Young's modulus, longitudinal speed of sound, Poisson's ratio and volume per atom of crystals that contain titanium

A table of 6 crystals that contain titanium is given below, with the Young's modulus, longitudinal speed of sound, Poisson's ratio and volume per atom of each. These quantities were computed with PBE, and SIESTA 5.4.2 was used for the calculations.

| crystal | Young's modulus (GPa) | longitudinal speed of sound (km/s) | Poisson's ratio | volume per atom (Å³) |
|---|---|---|---|---|
| TiN (rock salt) | 452.4 | 9.9 | 0.224 | 9.629 |
| TiNbW2O8 (Pmmm) | 280.9 | 7.1 | 0.312 | 11.394 |
| TiTaAl2 (Pmmm) | 177.5 | 5.7 | 0.284 | 16.531 |
| Ti4TeSe3 (P-6m2) | 166.9 | 5.6 | 0.237 | 18.611 |
| TiPdSi (half-Heusler) | 148.3 | 6.2 | 0.338 | 16.997 |
| Ti2Al3 (R-3m) | 138.2 | 7.0 | 0.261 | 16.990 |

A higher longitudinal speed of sound mostly goes with a smaller volume per atom in this table, but not in every case. The trend does not hold everywhere. Compared with TiTaAl2, TiPdSi has a higher longitudinal speed of sound (6.2 km/s against 5.7 km/s), but its volume per atom is larger (16.997 Å³ against 16.531 Å³). The longitudinal speed of sound of TiNbW2O8 (7.1 km/s) is close to that of Ti2Al3 (7.0 km/s). Their volume per atom, however, differs clearly, with 11.394 Å³ for TiNbW2O8 against 16.990 Å³ for Ti2Al3.